# Table of distance to the site's neighbours, substitution energy and change in volume per atom for point defects in crystals that contain nitrogen

This table gives the distance to the site's neighbours, substitution energy and change in volume per atom of 14 point defects in crystals that contain nitrogen, as obtained from PET-OMat-S calculations carried out in UPET.

| crystal | crystal structure | defect | mean distance to neighbours (Å) | substitution energy (eV) | change in volume (%) |
|---|---|---|---|---|---|
| MoN | P6_3/mmc | Gd-doped, cell of 32 atoms | 2.335 | -0.9 | 2.2 |
| Al6C3N2 | R-3m | Si-doped, cell of 44 atoms | 2.289 | 3.6 | 3.4 |
| Zr3TiN4 | R-3m | Sc-doped, cell of 32 atoms | 2.258 | -0.6 | -0.4 |
| WMo3N4 | P-3m1 | Ru-doped, cell of 32 atoms | 2.227 | 1.9 | -0.1 |
| TaNbN2 | P-6 | B-doped, cell of 36 atoms | 2.202 | 2.7 | 0.8 |
| Ga2In3N5 | Cm | Zr-doped, cell of 30 atoms | 2.090 | -3.2 | 0.0 |
| AlBN2 | P-4m2 | Pb-doped, cell of 32 atoms | 2.090 | 7.5 | 3.7 |
| SiGeN2O | P2_1 | In-doped, cell of 30 atoms | 2.076 | 1.9 | 3.0 |
| ScAlN2 | Cm | Fe-doped, +1.5% biaxial strain in the (10-10) plane, cell of 36 atoms | 2.028 | 3.4 | 0.4 |
| Al3Ga3In2N8 | Pm | Mn-doped, cell of 32 atoms | 2.023 | 3.2 | 0.9 |
| AlIn3PN3 | P3m1 | Ga-doped, cell of 32 atoms | 2.021 | -0.8 | -2.0 |
| Ga5In3N8 | P3m1 | Mn-doped, cell of 48 atoms | 1.999 | 1.5 | 0.1 |
| Sn3N4 | P6_3/m | Al-doped, cell of 28 atoms | 1.902 | -2.0 | -2.4 |
| ScAlGa2N4 | P-42m | Si-doped, cell of 32 atoms | 1.794 | 0.4 | -1.0 |

In most cases, a larger change in volume per atom goes together with a higher substitution energy. A comparison of Gd-doped MoN with Ru-doped WMo3N4 runs against this tendency: Gd-doped MoN has a larger change in volume per atom (2.2 % against -0.1 %), and yet its substitution energy, -0.9 eV, is lower than the 1.9 eV of Ru-doped WMo3N4.

In-doped SiGeN2O and Fe-doped ScAlN2 are likewise an exception, since In-doped SiGeN2O has the larger change in volume per atom, 3.0 % compared with 0.4 %, but a substitution energy that is lower: 1.9 eV compared with 3.4 eV. The change in volume per atom ranges from -2.4 % for Al-doped Sn3N4 to 3.7 % for Pb-doped AlBN2.

The energies listed are for neutral defects, where atoms are exchanged with the pure elements.